### Worked example: elastic constant C44 and density for crystals of space group Fd-3m

Each row of the table is one of 7 crystals of space group Fd-3m. The columns give elastic constant C44 and density, calculated with PET-MAD-S 1.6 and the program UPET 0.3.1.

```json
[
  {"crystal": "AlCd", "C44 (GPa)": 7, "density (g/cm³)": 5.94},
  {"crystal": "LiTl", "C44 (GPa)": 11, "density (g/cm³)": 8.00},
  {"crystal": "SnSe2", "C44 (GPa)": 30, "density (g/cm³)": 5.67},
  {"crystal": "HfS2", "C44 (GPa)": 38, "density (g/cm³)": 5.80},
  {"crystal": "WS2", "C44 (GPa)": 40, "density (g/cm³)": 7.72},
  {"crystal": "CsW2S6", "C44 (GPa)": 47, "density (g/cm³)": 4.74},
  {"crystal": "SiO2", "C44 (GPa)": 81, "density (g/cm³)": 1.97}
]
```

Compare any two crystals in the table. In most cases, the one with the higher elastic constant C44 has the lower density. An exception to the trend: WS2 has a higher elastic constant C44 than SnSe2 (40 GPa against 30 GPa), but a higher density (7.72 g/cm³ against 5.67 g/cm³). Look at the column for the elastic constant C44. Its largest entry, 81 GPa, is that of SiO2. Its smallest entry, 7 GPa, is that of AlCd.